## Formation energy and maximum atomic spin moment of crystals that contain fluorine

The following table gives calculated formation energy and maximum atomic spin moment for 8 crystals that contain fluorine. The calculations used PBE+U and were carried out in VASP.

| crystal | structure | formation energy (eV/atom) | max. spin moment of an atom (μB) |
|---|---|---|---|
| Sr3VO4F | I4/mcm | −3.09 | 1.8 |
| NaTl2CoF6 | P-1 | −2.36 | 3.2 |
| V2FeO3F3 | P2_1 | −2.59 | 3.7 |
| KNa2Fe2F7 | I4/mmm | −2.78 | 3.8 |
| FeAg4F7 | F-43m | −1.67 | 4.4 |
| Tl4FeF7 | F-43m | −2.17 | 4.4 |
| MnCu2O2F | P-1 | −1.34 | 4.5 |
| K4MgMn3F12 | Im-3m | −3.17 | 4.7 |

In this table, formation energy and maximum atomic spin moment show no clear relation to each other. The highest formation energy in the table belongs to MnCu2O2F, and the lowest formation energy belongs to K4MgMn3F12.